# Ionisation energy, minimum direct gap and electron affinity for films that contain gallium

This table gives the ionisation energy, minimum direct gap and electron affinity of 11 films that contain gallium. The values come from PBE calculations run in CP2K 2026.2. The structures used here come from an earlier relaxation with LDA.

| crystal | crystal structure | film | ionisation energy (eV) | minimum direct gap (eV) | electron affinity (eV) |
|---|---|---|---|---|---|
| GaAlP2(11-20) | P3m1 | 5.7 Å | 5.82 | 1.439 | 4.6 |
| AgGaS2(110) | I-42d | 4.0 Å | 6.20 | 2.789 | 3.6 |
| Ga2AsP(11-20) | R3m | 7.8 Å | 5.15 | 1.683 | 4.1 |
| GaCuSe2(110) | I-42d | 7.8 Å | 5.00 | 1.207 | 3.8 |
| Al2Ga3As2P3(11-20) | R3m | 3.9 Å | 5.71 | 2.063 | 3.8 |
| ScGaN2(11-20) | R-3m | 6.2 Å | 4.01 | 1.151 | 2.9 |
| GaInAsN(11-20) | R3m | 5.6 Å | 4.94 | 0.658 | 4.6 |
| RbGaF4(100) | I-4m2 | 11.1 Å | 8.40 | 5.246 | 3.3 |
| Ga3SbAsP(11-20) | P3m1 | 4.0 Å | 5.08 | 1.697 | 3.6 |
| LiGaO2(11-20) | R-3m | 7.2 Å | 5.75 | 2.646 | 3.2 |
| GaInSb2(11-20) | P3m1 | 6.6 Å | 4.88 | 0.956 | 4.4 |

The largest minimum direct gap in the table belongs to RbGaF4(100), at 5.246 eV. The smallest belongs to GaInAsN(11-20), at 0.658 eV. As a rule, a higher ionisation energy comes with a larger minimum direct gap. The trend is clear but not strict. GaAlP2(11-20) and Al2Ga3As2P3(11-20) go against this tendency. GaAlP2(11-20) has the higher ionisation energy of the two (5.82 eV against 5.71 eV). Yet its minimum direct gap is smaller (1.439 eV against 2.063 eV).